Here are 6 crystals that contain hydrogen with their Debye temperature, elastic constant C12, density and elastic constant C44. The values come from PBE+D3(BJ) calculations run in VASP 6.6.1.

| crystal | elastic Debye temperature (K) | C12 (GPa) | density (g/cm³) | C44 (GPa) |
|---|---|---|---|---|
| LuH2 (fluorite) | 393.6 | 67 | 9.6 | 82 |
| LaH2 (fluorite) | 339.5 | 53 | 5.3 | 48 |
| CaMgHN (I4_1md) | 672.6 | 39 | 2.5 | 56 |
| CaH2 (fluorite) | 605.6 | 21 | 1.8 | 31 |
| SrH2 (fluorite) | 377.4 | 20 | 3.0 | 25 |
| CsH (CsCl type) | 171.2 | −1 | 4.1 | 5 |

The elastic constant C12 runs from −1 GPa for CsH up to 67 GPa for LuH2. On the whole, elastic constant C12 goes up with elastic constant C44: where the elastic constant C44 is higher, the elastic constant C12 tends to be higher too. CaMgHN and LaH2 go against this. CaMgHN has the higher elastic constant C44 of the two (56 GPa against 48 GPa), yet its elastic constant C12 is lower: 39 GPa against 53 GPa.